**Calculated change in volume per atom and maximum atomic spin moment, nickel-doped crystals**

The table lists change in volume per atom and maximum atomic spin moment for 13 nickel-doped crystals. We compute all values with PBEsol in the unnamed code.

```
crystal       crystal structure                      defect  change in volume (%)  max. spin moment of an atom (μB)
CaF2                   fluorite  Ni-doped, cell of 24 atoms                  -3.1                               1.7
AgAuO                      Cmme  Ni-doped, cell of 24 atoms                  -1.8                               0.7
FePt3                    P4/mmm  Ni-doped, cell of 32 atoms                  -1.0                               3.3
Sr2CoCu2S2O2             I4/mmm  Ni-doped, cell of 36 atoms                  -0.4                               1.8
GaN                 zinc blende  Ni-doped, cell of 32 atoms                  -0.3                               1.6
Ba2CuO2F                   R-3m  Ni-doped, cell of 42 atoms                  -0.2                               0.8
FeSb3                      Im-3  Ni-doped, cell of 32 atoms                  -0.1                               0.9
ZnO                 zinc blende  Ni-doped, cell of 54 atoms                  -0.1                               1.5
Ga2O3                      C2/m  Ni-doped, cell of 30 atoms                  -0.1                               1.8
GaFe3                  P6_3/mmc  Ni-doped, cell of 24 atoms                   0.1                               2.3
Co3W                   P6_3/mmc  Ni-doped, cell of 24 atoms                   0.1                               0.3
GeO2                     P3_121  Ni-doped, cell of 27 atoms                   0.2                               2.0
FeSi                  CsCl type  Ni-doped, cell of 32 atoms                   0.6                               0.3
```

For this set, knowing the change in volume per atom tells us little about the maximum atomic spin moment.